Here we give the mean nearest-neighbour distance, c-axis lattice thermal conductivity at 300 K and density of 7 crystals that contain sodium. The values come from PET-OMat-S calculations in UPET. Unlike the other columns, the mean atomic mass follows directly from the formula.

| crystal | structure | mean atomic mass (u) | mean nearest-neighbour distance (Å) | c-axis lattice thermal conductivity at 300 K (W/(m K)) | density (g/cm³) |
|---|---|---|---|---|---|
| NaS | P6_3/mmc | 28 | 2.54 | 0.94 | 2.0 |
| NaCoO2 | R-3m | 28 | 2.05 | 10.22 | 4.9 |
| NaZnP | P4/nmm | 40 | 2.66 | 1.82 | 3.5 |
| NaTaO3 | R3c | 50 | 2.06 | 3.84 | 6.8 |
| NaIrS2 | P-3m1 | 70 | 2.54 | 2.31 | 6.3 |
| NaLaSe2 | R-3m | 80 | 3.05 | 1.04 | 4.6 |
| NaBiTe2 | R-3m | 122 | 3.20 | 0.58 | 6.0 |

Crystals with a higher c-axis lattice thermal conductivity at 300 K mostly have a smaller mean nearest-neighbour distance. There are exceptions. Among the departures from this tendency is NaZnP. Its c-axis lattice thermal conductivity at 300 K of 1.82 W/(m K) exceeds the 0.94 W/(m K) of NaS, whereas its mean nearest-neighbour distance (2.66 Å) is larger than the 2.54 Å found for NaS. Of all crystals here, NaCoO2 has the highest c-axis lattice thermal conductivity at 300 K. Its value is 10.22 W/(m K). The lowest c-axis lattice thermal conductivity at 300 K belongs to NaBiTe2, with 0.58 W/(m K).